Table of band gap and volume per atom for crystals that contain oxygen

Below are band gap and volume per atom of 15 crystals that contain oxygen. All values were calculated in Quantum ESPRESSO with PBE.

| crystal | band gap (eV) | volume per atom (Å³) |
|---|---|---|
| LuYSi2O7 (C2/m) | 4.925 | 12.90 |
| ScGaO3 (Pnma) | 4.034 | 10.35 |
| Zr2HfO6 (I4/mmm) | 3.390 | 11.10 |
| SrZr2PbO6 (Pmm2) | 3.335 | 14.78 |
| Y2AlGaO6 (P-6m2) | 2.839 | 12.38 |
| HfTiPb2O6 (Pmm2) | 2.397 | 14.00 |
| HfTiO4 (P-42_1m) | 2.294 | 11.75 |
| ScInO3 (P3m1) | 2.084 | 12.13 |
| SrCaTi2O6 (P4mm) | 1.822 | 12.21 |
| KScHf2O6 (P4/mmm) | 1.782 | 13.47 |
| Zr3GeO8 (P-4m2) | 1.018 | 11.34 |
| SrAl2PbO6 (R32) | 0.000 | 11.05 |
| Sr4NbSbO8 (C2/m) | 0.000 | 16.14 |
| MnCrO4 (Cmmm) | 0.000 | 9.50 |
| Ba2TiRuO6 (Amm2) | 0.000 | 13.11 |

Although Zr2HfO6 and SrZr2PbO6 have almost equal band gap (3.390 eV, 3.335 eV), the volume per atom is 11.10 Å³ for Zr2HfO6 and 14.78 Å³ for SrZr2PbO6. No clear link between band gap and volume per atom appears in these data.